We ran PBEsol calculations in GPAW 26.7.0 for 11 films that contain selenium and report their surface energy and mean nearest-neighbour distance in the following table.

```
crystal	crystal structure	film	surface energy (J/m²)	mean nearest-neighbour distance (Å)
Cd3Se2S(001)	Immm	5.9 Å	0.63	2.7004
GeSe(11-20)	R3m	3.9 Å	0.28	2.5681
MnHgTeSe(11-20)	P3m1	6.6 Å	0.28	2.5393
CdPbSeS(11-20)	R3m	8.1 Å	0.38	2.6494
Sn2TeSe(11-20)	R-3m	4.3 Å	0.25	2.7901
ZnSe(10-10)	wurtzite	6.9 Å	0.36	2.3693
HgGeSe2(100)	Pmn2_1	5.9 Å	0.43	2.4187
ScSe(11-20)	NiAs type	3.7 Å	0.71	2.6148
Sc2TeSe2(100)	I-4m2	4.1 Å	0.44	2.5909
Ge3TeSeS(010)	Cm	4.0 Å	0.27	2.5313
Pt2Se3S(010)	Cm	5.6 Å	1.02	2.3893
```

Of all entries, Sn2TeSe(11-20) has the largest mean nearest-neighbour distance (2.7901 Å), while ZnSe(10-10) has the smallest (2.3693 Å). No clear tendency links the surface energy to the mean nearest-neighbour distance in this table.